# Calculated elastic constant C11, elastic constant C44, volume per atom and density of crystals that contain gold

The values of elastic constant C11, elastic constant C44, volume per atom and density in this table are calculated, not measured. They come from PET-OMAD-S runs in UPET 0.3.1 for 9 crystals that contain gold.

```
crystal   structure  C11 (GPa)  C44 (GPa)  volume per atom (Å³)  density (g/cm³)
Li4Au          R-3m         40          2                 17.55             4.25
AuSbTe2         R3m         87         28                 26.34             9.05
NaAu4Sb2       R-3m        102          6                 21.69            11.53
Al2CuAu       P-3m1        105         53                 16.51             7.91
HfZnAu2     Heusler        162         40                 17.10            15.49
NbAu7         Im-3m        164         49                 17.10            17.86
CuAu         P4/mmm        202         65                 14.18            15.25
Nb7Au         Im-3m        224         56                 17.35            10.13
Ta8Au        I4/mmm        235         69                 17.55            17.29
```

The elastic constant C44 and the elastic constant C11 tend to rise together. Some crystals do not follow this. AuSbTe2 and NaAu4Sb2 do not fit the tendency. The elastic constant C44 is 28 GPa for AuSbTe2 and 6 GPa for NaAu4Sb2. The elastic constant C11 is 87 GPa for AuSbTe2 and 102 GPa for NaAu4Sb2, so the elastic constant C11 of AuSbTe2 is lower. The elastic constant C44 is highest for Ta8Au, with 69 GPa. It is lowest for Li4Au, with 2 GPa.